**Crystals that contain indium, calculated minimum direct gap and density**

For 18 crystals that contain indium, the minimum direct gap and density were calculated with PBEsol in Quantum ESPRESSO 7.5. The values are given below.

| crystal | minimum direct gap (eV) | density (g/cm³) |
|---|---|---|
| AlGaIn2As4 (Pm) | 0.19 | 5.130 |
| InCd2CuS4 (I-42m) | 0.24 | 4.882 |
| GaIn3AsP3 (Pmm2) | 0.37 | 4.918 |
| AlGa2InAs4 (P-4m2) | 0.37 | 5.018 |
| AlIn3SbP3 (Pmm2) | 0.46 | 4.666 |
| AlGaIn4P6 (P3m1) | 0.50 | 4.351 |
| Sc6AlInN8 (C2/m) | 0.51 | 4.936 |
| HfInAu (half-Heusler) | 0.76 | 12.474 |
| ScInN2 (P-3m1) | 1.07 | 6.601 |
| Sc6InN7 (R-3m) | 1.09 | 5.051 |
| CuInS2 (R-3m) | 1.12 | 4.507 |
| YAl2InN4 (Pmmm) | 1.21 | 5.772 |
| KInSe2 (I-42d) | 1.32 | 4.062 |
| Li6InAuS4 (R-3) | 1.42 | 3.703 |
| Al2GaInP4 (I-42m) | 1.64 | 3.505 |
| In6WO12 (R-3) | 2.15 | 7.592 |
| ScInBi2O6 (R-3) | 2.77 | 7.862 |
| Na2LiInF6 (Fm-3m) | 5.00 | 3.597 |

No clear relation between the minimum direct gap and the density is seen in this table. The density of HfInAu, 12.474 g/cm³, is the highest density in the table. At the other end stands Al2GaInP4 with 3.505 g/cm³.